### Crystals that contain zirconium: maximum atomic spin moments

The table below lists the calculated maximum atomic spin moments of 10 crystals that contain zirconium, obtained with r2SCAN+rVV10 in VASP. Before these calculations, all structures were relaxed with a different method, r2SCAN. Only the mean atomic mass was obtained without calculation, simply from the formula.

```
crystal       structure  mean atomic mass (u)  max. spin moment of an atom (μB)
ZrCrO3             Pnma                 38.24                              3.67
Ca2ZrRuO6        P4/mmm                 36.84                              1.51
ZrHf2VO8           Cmmm                 52.26                              0.99
Sr3Zr2RuO9       P4/mmm                 46.02                              1.59
ZrHfCoNi3Si4         P2                 61.71                              1.01
Ba2ZrRuO6        P4/mmm                 56.29                              1.54
Zr2CoNi3Si4        C222                 52.98                              1.04
ZrTi2VO8             Cm                 30.49                              0.98
ZrHfCrN3           P3m1                 60.62                              2.58
ZrCr2CN2           I4mm                 39.21                              2.84
```

At the top of the range stands ZrCrO3, with a maximum atomic spin moment of 3.67 μB. At the bottom stands ZrTi2VO8, with 0.98 μB. Comparing mean atomic mass with maximum atomic spin moment row by row, no consistent pattern appears. Averaged over the 3 crystals that contain chromium, the maximum atomic spin moment comes to 3.03 μB, compared with 1.24 μB for the rest. Similar mean atomic mass does not guarantee similar maximum atomic spin moment, as ZrHfCoNi3Si4 (61.71 u, 1.01 μB) and ZrHfCrN3 (60.62 u, 2.58 μB) show.